**Calculated change in volume per atom and distance to the site's neighbours of lanthanum-doped crystals**

The calculations covered 13 lanthanum-doped crystals. They were done in VASP 6.6.1 with r2SCAN. The table records the change in volume per atom and distance to the site's neighbours for each.

| crystal | crystal structure | defect | change in volume (%) | mean distance to neighbours (Å) |
|---|---|---|---|---|
| MgCd3O4 | Amm2 | La-doped, cell of 32 atoms | 3.682 | 2.2974 |
| ZrHfO4 | Cmmm | La-doped, cell of 24 atoms | 4.408 | 2.3363 |
| HfSnO4 | Pmn2_1 | La-doped, cell of 24 atoms | 5.683 | 2.3421 |
| MgZnO2 | P4/mmm | La-doped, cell of 32 atoms | 8.222 | 2.3441 |
| Hf3N4 | I-43d | La-doped, cell of 28 atoms | 4.495 | 2.4846 |
| BaZnSO | Cmcm | La-doped, cell of 32 atoms | -1.405 | 2.5440 |
| BaSnS2 | P2_1/c | La-doped, cell of 32 atoms | -1.885 | 2.9989 |
| Ti | hcp | La-doped, cell of 36 atoms | 2.132 | 3.0248 |
| BaCu2S2 | I4/mmm | La-doped, cell of 25 atoms | -2.253 | 3.1828 |
| Ba2CaWS6 | I4/m | La-doped, cell of 30 atoms | -1.745 | 3.1974 |
| SrSi2 | P4_132 | La-doped, cell of 48 atoms | -0.238 | 3.2579 |
| In | bcc | La-doped, cell of 32 atoms | -0.414 | 3.4176 |
| BaFe2As2 | I4/mmm | La-doped, cell of 25 atoms | -2.340 | 3.6451 |

Distance to the site's neighbours and change in volume per atom tended to move in opposite directions. A larger distance to the site's neighbours usually came with a smaller change in volume per atom. The tendency failed for La-doped SrSi2 and La-doped BaSnS2. La-doped SrSi2 had a larger distance to the site's neighbours (3.2579 Å against 2.9989 Å). But its change in volume per atom of -0.238 % was larger than the -1.885 % of La-doped BaSnS2. The mean change in volume per atom was -1.926 % for the 5 crystals that contain barium. It was 3.496 % for all other crystals.